The table below gives the elastic constant C11, bulk modulus and lattice parameter a of 9 crystals of space group Pm-3, as calculated with PET-OMat-S in UPET 0.3.1.

| crystal | C11 (GPa) | bulk modulus (GPa) | a (Å) |
|---|---|---|---|
| Ta6GaPb | 242 | 172.67 | 5.288 |
| AgPtW6 | 485 | 258.45 | 5.058 |
| Nb6AlPt | 274 | 161.00 | 5.209 |
| Hf6AlSn | 194 | 105.98 | 5.538 |
| AlPtW6 | 475 | 254.17 | 5.026 |
| Ta6AlPt | 347 | 184.20 | 5.192 |
| V6SnSb | 226 | 153.22 | 4.949 |
| V6CoRh | 374 | 201.76 | 4.716 |
| PtIrMo6 | 390 | 257.48 | 4.992 |

Crystals with a higher bulk modulus tend, on the whole, to have a higher elastic constant C11 as well. An exception is found in Ta6GaPb and Nb6AlPt. The bulk modulus of Ta6GaPb is higher (172.67 GPa against 161.00 GPa), but its elastic constant C11, at 242 GPa, is lower than that of Nb6AlPt, at 274 GPa. The bulk modulus ranges from 105.98 GPa for Hf6AlSn to 258.45 GPa for AgPtW6.